### Computed surface energy, minimum direct gap and ionisation energy for films that contain sulfur

Below are 12 films that contain sulfur with their surface energy, minimum direct gap and ionisation energy. We computed them with PBEsol, using the unnamed plane-wave code.

```
crystal            crystal structure    film  surface energy (J/m²)  minimum direct gap (eV)  ionisation energy (eV)
CsAg3S2(100)                    C2/m  21.9 Å                   0.48                     0.40                   4.018
InBiS2(010)                   P2_1/m  11.1 Å                   0.33                     0.46                   5.080
Ag2SnSeS2(100)                Cmc2_1  18.3 Å                   0.19                     0.52                   5.243
CuBiS2(100)                     Pnma  15.4 Å                   0.42                     0.58                   4.495
Zn4TeSe2S(100)                 I-42m   8.5 Å                   0.87                     0.64                   4.663
LiCuS(101)                  P4_2/mmc  12.7 Å                   0.31                     0.89                   3.559
KAgSb2S4(100)                     C2  17.1 Å                   0.04                     1.19                   4.911
BaTiS4(001)                     C2/c   8.3 Å                   0.33                     1.24                   5.130
Pb5Te2Se2S(11-20)                R3m   4.4 Å                   0.26                     1.43                   4.786
SrCu2SiS4(100)                 I-42m   6.1 Å                   0.38                     1.53                   4.958
KNa2SbS4(001)                  I-42m  11.7 Å                   0.20                     2.18                   6.117
ThSO(100)                     P4/nmm   3.9 Å                   0.73                     3.49                   6.504
```

The surface energy is highest for Zn4TeSe2S(100), with 0.87 J/m², and lowest for KAgSb2S4(100), with 0.04 J/m². Sorted by surface energy, the crystals show no clear pattern in ionisation energy.